## Density and volume per atom, crystals of two elements

Calculated density and volume per atom of 19 crystals of two elements. Method r2SCAN, program unnamed.

| crystal | structure | density (g/cm³) | volume per atom (Å³) |
|---|---|---|---|
| NbW7 | Cmmm | 17.77 | 16.115 |
| YIr5 | P6/mmm | 16.91 | 17.182 |
| Cu2Ag | cubic Laves | 9.60 | 13.545 |
| NiSn | CsCl type | 9.29 | 15.849 |
| V8Pt | I4/mmm | 8.31 | 13.380 |
| V5Mo3 | P4/mmm | 8.03 | 14.028 |
| BiSb | P2_1/m | 7.98 | 34.400 |
| WP2 | Pa-3 | 7.87 | 17.287 |
| Ti5Ru3 | P4/mmm | 7.54 | 14.945 |
| Zr3N | P6_322 | 6.52 | 18.310 |
| YIn | CsCl type | 6.39 | 26.454 |
| VO | P-62m | 5.70 | 9.746 |
| TaAl5 | P6_322 | 5.48 | 15.939 |
| TbAl4 | Imma | 4.74 | 18.707 |
| Al3In | I4/mmm | 4.40 | 18.451 |
| InP3 | R-3m | 4.23 | 20.399 |
| TiAl | Pnma | 3.87 | 16.053 |
| CaEu | WC type | 3.63 | 43.879 |
| Be2Si | antifluorite | 2.08 | 12.287 |

Here, knowing density says little about volume per atom. For conversion: mean atomic mass in u divided by volume per atom in Å³, multiplied by 1.6605, yields density in g/cm³. Of all entries, CaEu has the largest volume per atom and VO the smallest volume per atom, with 43.879 Å³ and 9.746 Å³. The 3 crystals that contain vanadium have a mean volume per atom of 12.385 Å³, the others 19.988 Å³. Density hardly separates V5Mo3 and BiSb (8.03 g/cm³, 7.98 g/cm³), but volume per atom does (14.028 Å³, 34.400 Å³).